**Computed mean nearest-neighbour distance and band gap of selected single layers**

Listed below are the mean nearest-neighbour distance and band gap of 15 single layers. All values were obtained from PBE calculations in GPAW 26.7.0.

```
crystal         mean nearest-neighbour distance (Å)  band gap (eV)
W2Mo2Se3S5                                    2.443           1.62
GaInTeS                                       2.618           1.51
Pb4Se3S                                       2.789           1.30
W2MoTe3Se3                                    2.605           1.26
Ge2SnSeS5                                     2.470           0.82
Al3GaIn4Te4Se4                                2.642           0.42
GeSn2Te3Se3                                   2.742           0.00
TaNbPdTe6                                     2.730           0.00
V2Se3S                                        2.440           0.00
TiReSeS3                                      2.411           0.00
NbW2Se3S3                                     2.464           0.00
TaInPCl                                       2.533           0.00
HfSnSe4                                       2.704           0.00
YNbSe6                                        2.593           0.00
Sc2Al3InTe6S3                                 2.685           0.00
```

Within this table, the mean nearest-neighbour distance cannot be inferred from the band gap. The two show no clear trend. Among the listed crystals, the mean nearest-neighbour distance is largest for Pb4Se3S (2.789 Å) and smallest for TiReSeS3 (2.411 Å).